# Worked example: mean nearest-neighbour distance and work function of films with (11-20) faces

All the values in the table below come from calculations, not measurements: PBEsol in the unnamed code was used to work out the mean nearest-neighbour distance and work function of 10 films with (11-20) faces.

| crystal | crystal structure | film | mean nearest-neighbour distance (Å) | work function (eV) |
|---|---|---|---|---|
| Cr2Te3(11-20) | R-3 | 10.2 Å | 2.6317 | 4.94 |
| VSi2(11-20) | P6_222 | 7.5 Å | 2.4507 | 4.44 |
| MoP(11-20) | WC type | 6.4 Å | 2.3907 | 4.61 |
| Si7Pb(11-20) | R3m | 3.9 Å | 2.3815 | 4.43 |
| FeCo3(11-20) | P-6m2 | 3.7 Å | 2.3402 | 4.38 |
| Si6GeC(11-20) | R3m | 5.5 Å | 2.1662 | 4.96 |
| NbN(11-20) | WC type | 8.8 Å | 2.1421 | 4.12 |
| TiNbCN(11-20) | R3m | 9.2 Å | 2.0740 | 3.62 |
| NbVC2(11-20) | P-6m2 | 4.4 Å | 1.9913 | 3.83 |
| TiMoC2(11-20) | P-6m2 | 3.6 Å | 1.9845 | 4.08 |

As a rule, crystals with a larger work function also have a larger mean nearest-neighbour distance, though there are exceptions. Compared with VSi2(11-20), Si6GeC(11-20) has the larger work function (4.96 eV against 4.44 eV), yet its mean nearest-neighbour distance of 2.1662 Å is smaller than the 2.4507 Å of VSi2(11-20). We see this again for TiMoC2(11-20) and TiNbCN(11-20). Here TiMoC2(11-20) has the larger work function, 4.08 eV compared with 3.62 eV for TiNbCN(11-20). Even so, its mean nearest-neighbour distance is smaller, at 1.9845 Å as opposed to 2.0740 Å. The 3 crystals that contain niobium have a mean work function of 3.86 eV, while the rest have a mean of 4.55 eV. Of the crystals in the table, Si6GeC(11-20) has the largest work function, at 4.96 eV, and TiNbCN(11-20) has the smallest, at 3.62 eV.